The table below gives the transverse speed of sound and formation energy of 16 crystals of space group C2/m. All values were obtained from PBEsol calculations carried out in the unnamed code.

| crystal | transverse speed of sound (km/s) | formation energy (eV/atom) |
|---|---|---|
| ZnCdHgO3 | 1.405 | −0.8999 |
| Tl2BiSbTe4 | 1.657 | −0.2361 |
| GeSn2Se4 | 1.662 | −0.3157 |
| CdPbS2 | 2.016 | −0.5428 |
| AlGa2Cu3S6 | 2.304 | −0.5075 |
| Zn6Se5S | 2.505 | −0.4315 |
| GaInCu2O4 | 2.744 | −1.2408 |
| MgAs2O6 | 3.007 | −1.5151 |
| Lu2Si2O7 | 3.249 | −3.2729 |
| Sr4MnPdO6 | 3.266 | −2.3011 |
| Ti2Co3PtIr2 | 3.387 | −0.5169 |
| Y2Si2O7 | 3.836 | −3.3061 |
| ZrHf2TiN4 | 4.013 | −1.8775 |
| Ca3Zr2HfN6 | 4.714 | −1.6755 |
| TiV3O8 | 4.950 | −2.5850 |
| YSc4N5 | 5.643 | −1.9878 |

Values of the formation energy range from −3.3061 eV/atom for Y2Si2O7 to −0.2361 eV/atom for Tl2BiSbTe4. Crystals with a higher transverse speed of sound generally have a lower formation energy.

Ca3Zr2HfN6 and Lu2Si2O7 depart from this pattern: with 4.714 km/s against 3.249 km/s, Ca3Zr2HfN6 has the higher transverse speed of sound, yet its formation energy of −1.6755 eV/atom is higher than the −3.2729 eV/atom found for Lu2Si2O7. Separating the table into the 7 crystals that contain oxygen and the others gives mean formation energies of −2.1601 eV/atom and −0.8990 eV/atom respectively.